Calculated minimum direct gaps for crystals that contain germanium

HSE06 calculations in the unnamed plane-wave code gave the minimum direct gaps listed here for 9 crystals that contain germanium. The crystal structures had been relaxed with PBE beforehand. The mean atomic mass was derived from the formula alone.

```
crystal,structure,mean atomic mass (u),minimum direct gap (eV)
Cu2GeS3,Cc,49,0.95
Hf3Ge3N8,Cc,62,3.52
ZnGeN2,R3m,42,0.33
HfGeO4,I4_1md,53,3.46
Zr2GeO6,Immm,39,2.31
Ge3Sn3N8,R-3m,49,1.40
Ag2GeS3,Cc,64,1.29
Zr2HfGeO8,Amm2,47,3.99
MgGe2TeO6,Fm-3m,39,3.34
```

In minimum direct gap, the table spanned 0.33 eV (ZnGeN2) to 3.99 eV (Zr2HfGeO8). Sorting by mean atomic mass gave no clear order in minimum direct gap. The 3 crystals that contain hafnium had a mean minimum direct gap of 3.66 eV, the others one of 1.60 eV.